**Comparing mean nearest-neighbour distances across crystals of space group Imm2 that contain sulfur**

The mean nearest-neighbour distances shown below were not measured but calculated, with PET-MAD-S 1.6 in UPET, for 12 crystals of space group Imm2 that contain sulfur. The values of mean atomic mass are not outcomes of the calculations but follow from the formula of each crystal.

```
crystal     mean atomic mass (u)  mean nearest-neighbour distance (Å)
Cd3Se2S                     87.9                                 2.58
Cu2SnS3                     57.0                                 2.32
Cd5SeS4                     76.9                                 2.55
Cd5Te4S                    110.5                                 2.73
ZnCd2SeS2                   72.2                                 2.43
AlGaTeS2                    57.7                                 2.35
Cd2HgSeS2                   94.8                                 2.57
Zn3Se2S                     64.4                                 2.38
Hg3Se2S                    132.0                                 2.61
Li2Bi2Se3S                  87.6                                 2.81
Zn4CdSe4S                   72.2                                 2.43
Cd2PbS3                     88.0                                 2.59
```

As a rule of thumb for this table, a higher mean atomic mass mostly comes with a larger mean nearest-neighbour distance, even if not every pair of crystals follows it. Not every pair follows the trend, however. Cd2HgSeS2 has a higher mean atomic mass than Li2Bi2Se3S, with 94.8 u compared with 87.6 u, but its mean nearest-neighbour distance of 2.57 Å is smaller than the 2.81 Å of Li2Bi2Se3S.

Reading down the column, we find that the mean nearest-neighbour distance is largest for Li2Bi2Se3S, at 2.81 Å, and smallest for Cu2SnS3, at 2.32 Å. The series Zn3Se2S 2.38 Å, Cd3Se2S 2.58 Å, Hg3Se2S 2.61 Å replaces one element by the next one down its group, and the mean nearest-neighbour distance increases with each replacement.